The table below lists the electron affinity and minimum direct gap of 13 films that contain sulfur, all of which were calculated with LDA in SIESTA. We took the crystal structures as relaxed earlier with PBE.

\begin{tabular}{lrrrr}
\hline
crystal & crystal structure & film & electron affinity (eV) & minimum direct gap (eV) \\
\hline
K2TaAgS4(010) & Fddd & 6.8 Å & 2.74 & 2.351 \\
ZrSO(001) & P2\_13 & 8.6 Å & 3.23 & 2.173 \\
MgZn4S5(11-20) & R3m & 7.8 Å & 3.46 & 2.819 \\
Li3PS4(100) & I-42m & 14.0 Å & 3.76 & 1.913 \\
Zn3Cd3TeSe3S2(10-10) & P31m & 6.3 Å & 3.85 & 2.075 \\
Li3PSe2S2(100) & P-42\_1m & 12.3 Å & 3.93 & 1.966 \\
CuBS2(110) & I-42d & 7.1 Å & 4.02 & 1.554 \\
Zn2SeS(11-20) & – & 8 Å, S at the surface & 4.03 & 2.278 \\
SnPbSeS(11-20) & R3m & 6.4 Å & 4.11 & 0.921 \\
Pb6Te2SeS3(110) & P2/m & 7.6 Å & 4.32 & 0.749 \\
CdHgS2(11-20) & P3m1 & 8.4 Å & 4.69 & 1.454 \\
ZnHg2SeS2(11-20) & P3m1 & 8.3 Å & 4.78 & 1.179 \\
AlInS3(11-20) & R3c & 12.7 Å & 5.12 & 1.315 \\
\hline
\end{tabular}

On the whole, crystals with a larger electron affinity tend to have a smaller minimum direct gap, although the trend is not without exceptions. The comparison between Zn2SeS(11-20) and Li3PS4(100) runs the other way. Although the electron affinity of Zn2SeS(11-20) is larger, at 4.03 eV against 3.76 eV, its minimum direct gap is larger, at 2.278 eV against 1.913 eV. Another pair that departs from the tendency is AlInS3(11-20) and Pb6Te2SeS3(110). Although the electron affinity of AlInS3(11-20) is larger, at 5.12 eV compared with 4.32 eV, its minimum direct gap is larger, with 1.315 eV against 0.749 eV for Pb6Te2SeS3(110). The minimum direct gap of Zn2SeS(11-20) and of SnPbSeS(11-20) differs clearly (2.278 eV and 0.921 eV) even though their electron affinity is nearly identical (4.03 eV and 4.11 eV). The largest electron affinity in the table belongs to AlInS3(11-20) (5.12 eV), and the smallest to K2TaAgS4(010) (2.74 eV).